Mean nearest-neighbour distance, density of states near the Fermi level, lattice parameter c and Fermi velocity computed for crystals of the WC type

The table lists the mean nearest-neighbour distance, density of states near the Fermi level, lattice parameter c and Fermi velocity of 7 crystals of the WC type. All values were calculated with PW91 in VASP.

```
crystal  mean nearest-neighbour distance (Å)  DOS within 0.2 eV of the Fermi level (states/eV per atom)  c (Å)  mean Fermi velocity (×10⁵ m/s)
CoPd                                   2.636                                                       1.11  4.251                             3.2
RuMo                                   2.743                                                       0.94  4.454                             4.9
IrMo                                   2.763                                                       0.81  4.493                             5.6
PtMo                                   2.792                                                       0.80  4.539                             5.5
AgMo                                   2.773                                                       0.77  4.997                             5.8
WP                                     2.472                                                       0.40  3.217                             6.5
InN                                    2.391                                                       0.18  2.947                             4.0
```

Crystals with a larger mean nearest-neighbour distance tend to have a larger lattice parameter c. A counterexample is found in PtMo and AgMo. With 2.792 Å against 2.773 Å, PtMo has the larger mean nearest-neighbour distance. With 4.539 Å against 4.997 Å, its lattice parameter c is still smaller than that of AgMo. The mean nearest-neighbour distance ranges from 2.391 Å for InN to 2.792 Å for PtMo.